# Calculated band gap, effective electron mass and effective hole mass of crystals that contain oxygen

For 11 crystals that contain oxygen, the band gap, effective electron mass and effective hole mass were calculated with PBEsol, using Quantum ESPRESSO 7.5, and are listed below. The structures used here come from a prior relaxation with r2SCAN.

| crystal | band gap (eV) | electron mass (mₑ) | hole mass (mₑ) |
|---|---|---|---|
| BaTiSO2 (P4/mmm) | 0.553 | 0.4 | 0.6 |
| CaTiSO2 (P4/mmm) | 0.841 | 0.4 | 1.4 |
| Nb2Pb4O9 (P-3m1) | 2.295 | 0.5 | 1.5 |
| MgSiSnO5 (Amm2) | 2.433 | 0.4 | 2.7 |
| Zr2SiGeO8 (I-4) | 4.053 | 1.8 | 1.5 |
| SrHfO3 (I4/mcm) | 4.133 | 0.6 | 2.1 |
| SrMgC2O6 (Pmc2_1) | 4.299 | 1.4 | 2.3 |
| ZrO2 (C2/m) | 4.370 | 2.3 | 4.1 |
| Sr2CaMgC4O12 (Pm) | 4.501 | 2.0 | 2.8 |
| SrCaC2O6 (Pmc2_1) | 4.791 | 1.0 | 3.9 |
| CaCO3 (R-3c) | 5.030 | 1.8 | 2.5 |

In most cases, a larger effective hole mass goes with a larger band gap. Compared with CaCO3, ZrO2 has a larger effective hole mass (4.1 mₑ against 2.5 mₑ) but a band gap that is smaller (4.370 eV against 5.030 eV). This pair runs against the tendency. MgSiSnO5 and SrHfO3 form another exception. Of the two, MgSiSnO5 has the larger effective hole mass, 2.7 mₑ against 2.1 mₑ, but its band gap of 2.433 eV is smaller than the 4.133 eV of SrHfO3.